Crystals that contain scandium: shear modulus, mean nearest-neighbour distance and density

The values in the following table are the shear modulus, mean nearest-neighbour distance and density of 8 crystals that contain scandium. I obtained them from PET-MAD-S 1.6 calculations carried out in UPET 0.3.1.

```
crystal       structure  shear modulus (GPa)  mean nearest-neighbour distance (Å)  density (g/cm³)
LiScSn     half-Heusler                 27.2                                2.732             4.51
YSc5N6             C2/m                154.8                                2.214             4.64
Sc2VN3            P-3m1                168.8                                2.151             4.97
Sc4Te2Se           R-3m                 30.1                                2.843             4.97
Y2Sc3N5            Immm                136.7                                2.287             4.99
ScAl2GaN4          P2/m                175.3                                2.061             5.03
ScGa5N6              Cm                 89.9                                1.951             5.58
Sc4CuAu3          Im-3m                 40.2                                2.910             9.12
```

The shear modulus ranges from 27.2 GPa for LiScSn to 175.3 GPa for ScAl2GaN4. A larger mean nearest-neighbour distance mostly goes with a lower shear modulus in this table. YSc5N6 has a larger mean nearest-neighbour distance than ScGa5N6 (2.214 Å against 1.951 Å), yet its shear modulus is higher: 154.8 GPa against 89.9 GPa.